Computed mean nearest-neighbour distance and surface energy of films with (110) faces that contain copper

The mean nearest-neighbour distance and surface energy shown here were obtained from PET-MAD-S 1.6 calculations in UPET for 12 films with (110) faces that contain copper.

| crystal | crystal structure | film | mean nearest-neighbour distance (Å) | surface energy (J/m²) |
|---|---|---|---|---|
| CuSi2N3(110) | Cmc2_1 | 4.7 Å | 1.7116 | 1.67 |
| CuBSe2(110) | I-42d | 7.4 Å | 2.1031 | 0.30 |
| AlCu3(110) | Fm-3m | 8.3 Å | 2.4669 | 1.63 |
| Al2NiCu(110) | P4/mmm | 6.2 Å | 2.4701 | 1.39 |
| ZnCuSn(110) | Fmmm | 4.5 Å | 2.4875 | 0.72 |
| TiCu(110) | P4/nmm | 6.6 Å | 2.5331 | 2.17 |
| Cu2AgPt(110) | Pmm2 | 6.6 Å | 2.5901 | 1.35 |
| TiAl2Cu(110) | P4/mmm | 6.0 Å | 2.5939 | 1.60 |
| Al4Cu(110) | I4/mmm | 8.0 Å | 2.6502 | 1.26 |
| Ta2AlCu(110) | Pmmm | 4.6 Å | 2.6726 | 2.07 |
| LuInCu2(110) | Heusler | 4.6 Å | 2.7153 | 1.39 |
| YCu(110) | CsCl type | 9.7 Å | 2.8223 | 1.03 |

Across the table, the mean nearest-neighbour distance did not follow the surface energy in any clear way. The largest mean nearest-neighbour distance in the table was found for YCu(110), at 2.8223 Å, while the smallest mean nearest-neighbour distance was that of CuSi2N3(110), at 1.7116 Å.